## Calculated work function and mean nearest-neighbour distance for films that contain niobium

We calculated the work function and mean nearest-neighbour distance of 12 films that contain niobium. The method was r2SCAN. The program was VASP. The results are collected in the table below.

```
crystal         crystal structure                     film  work function (eV)  mean nearest-neighbour distance (Å)
NbWSi2Ge2(100)               C2/m                   16.3 Å                4.31                               2.6123
Nb2Mo3(110)                I4/mmm                    6.7 Å                4.60                               2.6908
TiNbRu2(110)              Heusler                    4.4 Å                4.33                               2.5497
TaNbC2(11-20)                R-3m                    4.7 Å                4.04                               2.1675
TaNbAsP(010)                   Pc                    4.8 Å                4.64                               2.5184
HfTaNbC3(010)                Imm2                    6.7 Å                3.26                               2.1889
NbN(10-10)              NiAs type                    5.1 Å                3.62                               2.1359
NbW4(110)                  I4/mmm                    9.0 Å                4.73                               2.6805
NbAlRu2(110)              Heusler                    8.7 Å                4.47                               2.5903
Nb2VCN2(001)               I4/mmm                   13.4 Å                2.97                               2.0871
Hf3Nb2C5(001)                   –  12 Å, Nb at the surface                3.56                               2.1928
TaNb2Al9(001)                Immm                    5.7 Å                4.43                               2.6976
```

The work function and the mean nearest-neighbour distance tend to move together. Where the work function is larger, the mean nearest-neighbour distance is usually larger too. A few crystals may not follow this. Take TaNbAsP(010) and NbWSi2Ge2(100) as a counterexample. Their work function values are 4.64 eV and 4.31 eV. Their mean nearest-neighbour distance values are 2.5184 Å and 2.6123 Å. So TaNbAsP(010) has the larger work function, but its mean nearest-neighbour distance is smaller. The same kind of exception appears with TaNbC2(11-20) and Hf3Nb2C5(001). With 4.04 eV, TaNbC2(11-20) has the larger work function of the two, since Hf3Nb2C5(001) has 3.56 eV. Its mean nearest-neighbour distance, however, is smaller. It is 2.1675 Å for TaNbC2(11-20) and 2.1928 Å for Hf3Nb2C5(001). Which crystal has the largest work function? The answer is NbW4(110), with 4.73 eV. The smallest work function is found for Nb2VCN2(001), with 2.97 eV. Now split the table into two groups. 4 crystals contain carbon. Their mean work function is 3.46 eV. The remaining crystals have a mean work function of 4.39 eV.